# Effective hole mass, band gap and effective electron mass of crystals that contain tin, calculated

We calculated effective hole mass, band gap and effective electron mass for 14 crystals that contain tin. The runs used mBJ in VASP 6.6.1. Results are in the table. Before these calculations, the structures were relaxed with r2SCAN.

```
crystal            hole mass (mₑ)  band gap (eV)  electron mass (mₑ)
Mg2GeSnO6 (R3)                2.2           5.12                 0.4
Al2SnPbO6 (R3)                2.0           2.32                 0.7
SiGe2SnO8 (C2)                4.3           5.20                 0.8
ZrSnS4 (Imma)                 0.9           1.10                 0.3
MgAg2SnTe3S (Cc)              0.4           0.57                 0.3
ZrSnPb2O6 (Pm)                1.0           3.44                 0.5
Si6GeSnO16 (C2/m)             1.5           5.26                 0.4
Si5Sn (P2_1/m)                0.3           0.78                 0.3
La2TiSnO6 (R-3)               0.7           1.52                 1.3
KScSn2O6 (Amm2)               2.0           3.10                 0.3
CdSnAsP (Cc)                  0.2           0.74                 0.1
GeSnO4 (Cmmm)                 1.6           2.96                 0.3
Ge3SnO8 (C2/m)                1.7           3.16                 0.3
GeSn3Se4 (Imma)               0.2           0.73                 0.2
```

Crystals with a larger band gap mostly have a larger effective hole mass as well. The trend fails for ZrSnPb2O6 and Al2SnPbO6. Of the two, ZrSnPb2O6 has the larger band gap, at 3.44 eV against 2.32 eV. Yet its effective hole mass of 1.0 mₑ is smaller than the 2.0 mₑ of Al2SnPbO6. A similar band gap does not mean a similar effective hole mass. SiGe2SnO8 and Si6GeSnO16 show 5.20 eV and 5.26 eV, but 4.3 mₑ and 1.5 mₑ. Caveat: a calculated result does not mean the crystal can be made. Some of these crystals exist only on paper.